For 15 crystals of three elements we collect here the band gaps, obtained from calculations with TASK in GPAW. The crystal structures had been relaxed beforehand with PBE. It should be kept in mind that the mean atomic mass follows from the formula alone and is not a computed result.

```
crystal            mean atomic mass (u)  band gap (eV)
Pb2SeS (Pmm2)                       131           1.46
CdPbSe2 (P3m1)                      119           2.18
ZnCdTe2 (P-4m2)                     108           2.00
GaTlSe2 (I222)                      108           0.86
BiClO (P4/nmm)                       87           3.88
Ba2PbO4 (I4/mmm)                     78           1.87
ZnBeSe2 (I-42d)                      58           4.03
CsAlO2 (Fd-3m)                       48           6.90
BaTiO3 (R-3)                         47           4.31
Zn3CdO4 (Cm)                         47           1.54
ScGaO3 (P6_3/mmc)                    33           4.13
KAlO2 (Fd-3m)                        25           5.97
ScBN2 (P3m1)                         21           3.02
Li2ClF (P4/mmm)                      17           9.56
Li4ClF3 (Pm-3m)                      15          11.02
```

Crystals with a larger band gap mostly show a lower mean atomic mass, even if a few do not follow this pattern. One exception is CsAlO2: its band gap of 6.90 eV is larger than that of ScBN2 (3.02 eV), but its mean atomic mass, 48 u, is higher than the 21 u of ScBN2. Averaged over the 3 crystals that contain chlorine, the band gap is 8.15 eV, compared with 3.19 eV for the remaining ones.